Elastic constant C12 and elastic constant C11 for crystals of space group Fd-3m

Calculations with LDA in SIESTA 5.4.2 supplied the elastic constant C12 and elastic constant C11 shown here for 6 crystals of space group Fd-3m.

```
crystal  C12 (GPa)  C11 (GPa)
SnS2            30       71.5
LiGa            41       77.3
CsAlO2          92      133.1
RbAlO2          94      124.6
KAlO2           95      113.1
Co3N4          288      414.2
```

Values of elastic constant C11 range from 71.5 GPa for SnS2 up to 414.2 GPa for Co3N4. As a rule, though not always, the entries with a higher elastic constant C12 also show a higher elastic constant C11. For KAlO2 (elastic constant C12 95 GPa, elastic constant C11 113.1 GPa) and CsAlO2 (elastic constant C12 92 GPa, elastic constant C11 133.1 GPa), the tendency fails: the higher elastic constant C12 belongs to KAlO2, yet its elastic constant C11 is lower. Along the series KAlO2 113.1 GPa, RbAlO2 124.6 GPa, CsAlO2 133.1 GPa, only one element changes, moving down its group, and the elastic constant C11 rises at each step.